**The electron affinity, minimum direct gap and ionisation energy of films with (11-20) faces**

I ran HSE06@PBE calculations in GPAW 26.7.0 for 12 films with (11-20) faces, and the table below gives the electron affinity, minimum direct gap and ionisation energy that came out of them. I should add that the structures used here had already been relaxed with PBE.

| crystal | crystal structure | film | electron affinity (eV) | minimum direct gap (eV) | ionisation energy (eV) |
|---|---|---|---|---|---|
| MgBe3O4(11-20) | P3m1 | 5.7 Å | 1.8 | 5.746 | 7.562 |
| BN(11-20) | wurtzite | 7.7 Å | 2.1 | 5.729 | 7.540 |
| ZnS(11-20) | wurtzite | 7.7 Å | 3.3 | 3.752 | 7.057 |
| CsRbF2(11-20) | R-3m | 8.4 Å | 0.7 | 6.200 | 6.940 |
| Zn2CdHgS4(11-20) | P3m1 | 4.0 Å | 3.6 | 3.155 | 6.768 |
| Al2AsP(11-20) | R3m | 4.0 Å | 3.4 | 2.971 | 6.293 |
| GaAlP2(11-20) | R3m | 9.7 Å | 4.3 | 2.237 | 5.981 |
| Ca2Zn2SeS3(11-20) | P3m1 | 6.3 Å | 2.6 | 3.416 | 5.971 |
| AlGaB2N4(11-20) | P3m1 | 4.3 Å | 3.1 | 2.767 | 5.872 |
| Ga3InP4(11-20) | P3m1 | 9.9 Å | 3.6 | 2.296 | 5.770 |
| NaBiSeS(11-20) | R3m | 8.3 Å | 2.9 | 2.552 | 5.308 |
| NaLaSeO(11-20) | R3m | 10.0 Å | 2.2 | 2.645 | 4.804 |

The minimum direct gap and the electron affinity broadly run against each other here, so that a larger minimum direct gap usually comes with a smaller electron affinity. ZnS(11-20) and NaLaSeO(11-20) go against the trend. With a minimum direct gap of 3.752 eV, ZnS(11-20) lies above NaLaSeO(11-20) at 2.645 eV, while its electron affinity is larger, at 3.3 eV against 2.2 eV.

A further case is Zn2CdHgS4(11-20) set against NaBiSeS(11-20). Even though the minimum direct gap of Zn2CdHgS4(11-20) (3.155 eV) is larger than that of NaBiSeS(11-20) (2.552 eV), its electron affinity is larger, at 3.6 eV compared with 2.9 eV for NaBiSeS(11-20). No crystal in the table has an electron affinity above that of GaAlP2(11-20), which is 4.3 eV, or below that of CsRbF2(11-20), which is 0.7 eV.